The table lists the maximum zone-centre phonon frequency without LO shift, minimum optical phonon frequency, mean nearest-neighbour distance and minimum direct gap of 10 crystals of space group P4/nmm. All values were calculated with LDA in SIESTA.

```
crystal  max. phonon at Γ, no LO shift (cm⁻¹)  min. optical phonon at Γ (cm⁻¹)  mean nearest-neighbour distance (Å)  minimum direct gap (eV)
WO3                                   1069.94                             −144                                 1.83                     0.39
LiInO2                                 723.59                               62                                 1.97                     1.25
MgO                                    681.00                             −153                                 1.97                     1.73
ZrSO                                   584.82                              175                                 2.35                     0.53
NaLiSe                                 395.58                              107                                 2.69                     2.60
PbClF                                  307.00                               57                                 2.68                     3.22
KMgBi                                  260.24                               56                                 3.17                     0.49
NaZnAs                                 247.95                               73                                 2.69                     0.57
Pb2SeS                                 190.23                               30                                 2.95                     0.20
CuI                                    182.09                               48                                 2.63                     1.75
```

In this table, the mean nearest-neighbour distance of KMgBi is the largest, at 3.17 Å. That of WO3 is the smallest, at 1.83 Å. Crystals with a larger mean nearest-neighbour distance mostly have a lower maximum zone-centre phonon frequency without LO shift. KMgBi and CuI break the pattern. The mean nearest-neighbour distance is 3.17 Å for KMgBi and 2.63 Å for CuI. The maximum zone-centre phonon frequency without LO shift is 260.24 cm⁻¹ for KMgBi and 182.09 cm⁻¹ for CuI, so that of KMgBi is higher.

In the table, a negative frequency stands for an imaginary one. An imaginary frequency means the structure is not stable in this form.